The table below lists the surface energy and mean nearest-neighbour distance of 10 films with (0001) faces, calculated with SevenNet-l3i5 in SevenNet 0.13.0.

```
crystal       crystal structure    film  surface energy (J/m²)  mean nearest-neighbour distance (Å)
SiO2(0001)               P3_121   5.5 Å                    2.2                                1.581
Co(0001)                    hcp   9.9 Å                    1.9                                2.464
AlRh3(0001)            P6_3/mmc   6.5 Å                    1.8                                2.685
TiNiO3(0001)                R-3  13.6 Å                    1.7                                1.888
GaFe3(0001)            P6_3/mmc   4.1 Å                    1.5                                2.490
CrSi2(0001)              P6_222  12.6 Å                    1.4                                2.451
Fe(0001)                    hcp   3.8 Å                    1.4                                2.353
MgAl2(0001)           CdI2 type  21.5 Å                    0.8                                2.904
Nb3Te4(0001)             P6_3/m   9.0 Å                    0.6                                2.759
Nd(0001)               P6_3/mmc   5.9 Å                    0.4                                3.551
```

The largest mean nearest-neighbour distance in the table was found for Nd(0001), at 3.551 Å. The smallest mean nearest-neighbour distance was that of SiO2(0001), at 1.581 Å. There was a general trend in the table for the surface energy to be lower when the mean nearest-neighbour distance was larger. AlRh3(0001) and Fe(0001) went against the tendency. The mean nearest-neighbour distance was larger for AlRh3(0001) (2.685 Å) than for Fe(0001) (2.353 Å), while the surface energy of AlRh3(0001) (1.8 J/m²) was higher than that of Fe(0001) (1.4 J/m²).